Crystals that contain hafnium: minimum direct gap and volume per atom

The minimum direct gap and volume per atom in this table were calculated for 9 crystals that contain hafnium with vdW-DF-C09. The calculations were run in SIESTA. The mean atomic mass is not a result of the calculations but follows directly from the formula. The calculations say nothing about whether all of these crystals can be made. A number of them are known only in theory.

```json
[
  {"crystal": "HfO2", "structure": "P2_1/c", "minimum direct gap (eV)": 4.080, "volume per atom (Å³)": 11.4, "mean atomic mass (u)": 70.2},
  {"crystal": "Ba2SrHf3O9", "structure": "Cmmm", "minimum direct gap (eV)": 3.767, "volume per atom (Å³)": 14.3, "mean atomic mass (u)": 69.4},
  {"crystal": "Sr2HfSnO6", "structure": "P4/mmm", "minimum direct gap (eV)": 2.660, "volume per atom (Å³)": 13.7, "mean atomic mass (u)": 56.8},
  {"crystal": "Ba2HfTiO6", "structure": "Fm-3m", "minimum direct gap (eV)": 2.421, "volume per atom (Å³)": 13.5, "mean atomic mass (u)": 59.7},
  {"crystal": "Sr2HfPbO6", "structure": "P4/mmm", "minimum direct gap (eV)": 0.898, "volume per atom (Å³)": 14.6, "mean atomic mass (u)": 65.7},
  {"crystal": "ZrHfS4", "structure": "P-4m2", "minimum direct gap (eV)": 0.754, "volume per atom (Å³)": 20.1, "mean atomic mass (u)": 66.3},
  {"crystal": "Sr2ZrHfN4", "structure": "C2/m", "minimum direct gap (eV)": 0.663, "volume per atom (Å³)": 14.2, "mean atomic mass (u)": 62.6},
  {"crystal": "HfS2", "structure": "Pa-3", "minimum direct gap (eV)": 0.477, "volume per atom (Å³)": 20.1, "mean atomic mass (u)": 80.9},
  {"crystal": "ZrHfSe4", "structure": "P2/m", "minimum direct gap (eV)": 0.389, "volume per atom (Å³)": 24.5, "mean atomic mass (u)": 97.6}
]
```

Among these crystals, HfO2 has the largest minimum direct gap, at 4.080 eV, and ZrHfSe4 the smallest, at 0.389 eV. Where the minimum direct gap is larger, the volume per atom is mostly smaller.

For Ba2SrHf3O9 (minimum direct gap 3.767 eV, volume per atom 14.3 Å³) and Ba2HfTiO6 (minimum direct gap 2.421 eV, volume per atom 13.5 Å³), the tendency fails: the larger minimum direct gap belongs to Ba2SrHf3O9, yet its volume per atom is larger. Among the 5 crystals that contain oxygen, the minimum direct gap averages 2.765 eV, while the others average 0.571 eV.